### Defect formation energy and gap between filled and empty levels for a set of oxygen interstitials in crystals that contain oxygen

Listed below are the defect formation energy and gap between filled and empty levels of 6 oxygen interstitials in crystals that contain oxygen. None of the values is taken from experiment: each was calculated with r2SCAN, with the unnamed plane-wave code used for the runs.

| crystal | crystal structure | defect | defect formation energy (eV) | gap between filled and empty levels (eV) |
|---|---|---|---|---|
| HfTiO4 | Pmc2_1 | O interstitial, cell of 25 atoms | 0.708 | 3.268 |
| SrMoO4 | I4_1/a | O interstitial, cell of 25 atoms | 1.377 | 3.492 |
| Th2SiGeO8 | I-4m2 | O interstitial, cell of 49 atoms | 1.476 | 4.970 |
| In2O3 | Pbca | O interstitial, cell of 41 atoms | 1.812 | 1.265 |
| AlGa2InO6 | R3 | O interstitial, cell of 41 atoms | 2.503 | 2.920 |
| PbO2 | Pbcn | O interstitial, cell of 25 atoms | 3.451 | 0.029 |

On the whole, a larger gap between filled and empty levels is accompanied by a lower defect formation energy, though some exceptions occur. An exception to this is found in the O interstitial in Th2SiGeO8 and the O interstitial in HfTiO4. The gap between filled and empty levels of the O interstitial in Th2SiGeO8 is larger (4.970 eV against 3.268 eV), yet its defect formation energy is higher, at 1.476 eV compared with 0.708 eV. The defect formation energy ranges from 0.708 eV for the O interstitial in HfTiO4 to 3.451 eV for the O interstitial in PbO2. Each defect is neutral, and its energy is calculated for atoms exchanged with the pure elements.